Calculated formation energy and minimum direct gap for crystals that contain titanium

Calculations with rev-vdW-DF2, run in VASP 6.6.1, gave the formation energy and minimum direct gap of 19 crystals that contain titanium, which are listed in the table.

```
crystal                    formation energy (eV/atom)  minimum direct gap (eV)
MgTiO3 (P4mm)                                   -2.95                     3.14
ZrTi2Pb3O9 (P4mm)                               -2.58                     2.03
PbTiO3 (R3m)                                    -2.54                     2.24
PbTiO3 (cubic perovskite)                       -2.53                     1.63
Ti2GePbO6 (P4mm)                                -2.45                     2.50
TiGeO4 (P-4m2)                                  -2.38                     1.96
TiPbSO2 (Pmm2)                                  -1.95                     1.11
Zr2HfTiS8 (P3m1)                                -1.64                     0.41
Hf2TiS6 (P-31m)                                 -1.63                     0.99
Zr2TiS6 (C2/m)                                  -1.61                     0.42
ZrTiS4 (P3m1)                                   -1.56                     0.43
Hf4TiSnS12 (P-1)                                -1.45                     0.31
MgTiS3 (P4mm)                                   -1.16                     1.22
TiPtS4 (P2/m)                                   -0.90                     0.48
TiZnCu2S4 (I-42m)                               -0.85                     0.78
TiPtSe2S2 (Cm)                                  -0.83                     0.61
TiSn2Se3S3 (P3m1)                               -0.68                     0.32
TiSn4Se2S8 (P3m1)                               -0.64                     0.22
TiZnAs2S8 (C2)                                  -0.47                     0.30
```

- MgTiO3 gave the largest minimum direct gap of all the crystals listed (3.14 eV), and TiSn4Se2S8 gave the smallest minimum direct gap (0.22 eV).
- Across the table, the minimum direct gap was generally smaller for crystals whose formation energy was higher.
- Comparing MgTiS3 with Zr2HfTiS8 went against the tendency: the formation energy of MgTiS3 was higher (-1.16 eV/atom against -1.64 eV/atom), yet its minimum direct gap was larger (1.22 eV against 0.41 eV).
- The tendency was also broken by TiZnCu2S4 and Zr2TiS6. At -0.85 eV/atom, the formation energy of TiZnCu2S4 was higher than the -1.61 eV/atom of Zr2TiS6, but the minimum direct gap of TiZnCu2S4, at 0.78 eV, was larger than the 0.42 eV found for Zr2TiS6.